The table lists the Young's modulus, bulk modulus and longitudinal speed of sound of 8 crystals of three elements. All values were calculated with vdW-DF3-opt2 in Quantum ESPRESSO.

```json
[
  {"crystal": "HgCdSe2 (P-4m2)", "Young's modulus (GPa)": 35.22, "bulk modulus (GPa)": 48, "longitudinal speed of sound (km/s)": 3.1},
  {"crystal": "Ca3SnSe4 (Pm-3m)", "Young's modulus (GPa)": 80.53, "bulk modulus (GPa)": 53, "longitudinal speed of sound (km/s)": 4.6},
  {"crystal": "Zn2BeS3 (Imm2)", "Young's modulus (GPa)": 107.64, "bulk modulus (GPa)": 81, "longitudinal speed of sound (km/s)": 6.1},
  {"crystal": "InNiSb (half-Heusler)", "Young's modulus (GPa)": 88.48, "bulk modulus (GPa)": 87, "longitudinal speed of sound (km/s)": 4.0},
  {"crystal": "ScAlO3 (R3c)", "Young's modulus (GPa)": 258.35, "bulk modulus (GPa)": 186, "longitudinal speed of sound (km/s)": 8.9},
  {"crystal": "ZnCuO2 (P4/mmm)", "Young's modulus (GPa)": 148.47, "bulk modulus (GPa)": 188, "longitudinal speed of sound (km/s)": 6.1},
  {"crystal": "PtIrSi (half-Heusler)", "Young's modulus (GPa)": 239.93, "bulk modulus (GPa)": 245, "longitudinal speed of sound (km/s)": 4.9},
  {"crystal": "Zr2CN (P4/mmm)", "Young's modulus (GPa)": 431.66, "bulk modulus (GPa)": 246, "longitudinal speed of sound (km/s)": 8.3}
]
```

Crystals with a higher Young's modulus mostly have a higher bulk modulus. Zn2BeS3 is an exception. Its Young's modulus is higher than that of InNiSb (107.64 GPa against 88.48 GPa). But its bulk modulus is lower: 81 GPa against 87 GPa. The bulk modulus is highest for Zr2CN (246 GPa) and lowest for HgCdSe2 (48 GPa).